Maximum atomic spin moment and maximum gap near the Fermi level computed for point defects in crystals that contain oxygen

This file covers 6 point defects in crystals that contain oxygen. Their maximum atomic spin moment and maximum gap near the Fermi level are results of calculations with PBE in Quantum ESPRESSO 7.5, not measured values. The crystal structures were relaxed beforehand with PBEsol.

| crystal | crystal structure | defect | max. spin moment of an atom (μB) | max. gap near the Fermi level (eV) |
|---|---|---|---|---|
| CO2 | Ima2 | 12.5% P | 0.3 | 2.1 |
| MgO | rock salt | P-doped, cell of 32 atoms | 0.3 | 3.0 |
| NaHO | P2_1/m | 25% F, +0.75% biaxial strain in the (010) plane | 0.3 | 2.4 |
| Al2GaInO6 | R3 | Ga vacancy, cell of 39 atoms | 0.4 | 2.9 |
| Sr4PtO6 | R-3c | Rh-doped, cell of 44 atoms | 0.4 | 2.1 |
| Zr3HfO8 | Pmm2 | Nb-doped, cell of 24 atoms | 0.4 | 3.4 |

In this table, the maximum gap near the Fermi level and the maximum atomic spin moment show no clear relation.